## The band gaps of crystals of space group R-3m

The table below gives the band gaps of 18 crystals of space group R-3m, calculated with r2SCAN+D3(BJ) in VASP 6.6.1. Before these calculations, the structures had been relaxed with PBE+D3(BJ), which is not the method used for the values here. The mean atomic mass follows from the formula of each crystal and was not calculated.

| crystal | band gap (eV) | mean atomic mass (u) |
|---|---|---|
| Ca2N | 0.00 | 31 |
| GaS | 1.90 | 51 |
| LiICl2 | 1.85 | 51 |
| Sr2N | 0.00 | 63 |
| Sb2S3 | 0.36 | 68 |
| In2Se3 | 0.00 | 93 |
| Bi3SbS6 | 0.58 | 94 |
| As8Te9 | 0.00 | 103 |
| Sb2TeSe2 | 0.31 | 106 |
| Sb4Te5Se | 0.00 | 120 |
| Sb | 0.00 | 122 |
| Bi3SbSe6 | 0.24 | 122 |
| Sb8Te9 | 0.00 | 125 |
| La2TeI2 | 0.00 | 132 |
| Bi2TeSe2 | 0.81 | 141 |
| Bi2Te2Se | 0.27 | 150 |
| Bi3SbTe6 | 0.35 | 151 |
| PbI2 | 2.61 | 154 |

If you look for a link between band gap and mean atomic mass in these data, you will not find a clear one. The mean band gap is 1.49 eV for the 3 crystals that contain iodine and 0.32 eV for all the others.